**Computed surface energy and work function of selected films with (110) faces**

Listed here are 15 films with (110) faces with their surface energy and work function. The values were calculated with PBE, using Quantum ESPRESSO.

```
crystal        crystal structure    film  surface energy (J/m²)  work function (eV)
ZrS(110)                  P4/nmm  10.2 Å                    0.6                 3.1
LaSb2(110)                  Cmce   6.7 Å                    0.6                 3.8
Ga2AsP(110)                 C2/m   7.6 Å                    0.8                 5.1
Au(110)                      bcc   4.7 Å                    0.8                 5.3
ScVGe4(110)                 F222   4.4 Å                    0.9                 4.1
Zn2CuAg(110)              P4/mmm   4.3 Å                    0.9                 4.3
Hf2TiCN2(110)             I4/mmm   8.9 Å                    1.5                 2.7
TiSiGe(110)                 F222   6.4 Å                    1.5                 4.6
Hf2NiRu(110)             Heusler   6.8 Å                    1.7                 4.1
NiCu2(110)                  C2/m   7.4 Å                    1.8                 4.5
AlFe(110)              CsCl type   8.1 Å                    1.9                 4.5
HfTiSi4(110)                F222   8.5 Å                    2.1                 4.1
Ta(110)                      bcc  16.4 Å                    2.3                 4.7
VCoSi(110)          half-Heusler  15.3 Å                    2.7                 4.4
Ru(110)                      fcc   9.4 Å                    2.8                 4.3
```

- The work function is largest for Au(110) and smallest for Hf2TiCN2(110), the two values being 5.3 eV and 2.7 eV.
- Within this set, knowing the surface energy of a crystal says little about its work function.
- The 3 crystals that contain hafnium have a mean work function of 3.6 eV, against 4.4 eV for the others.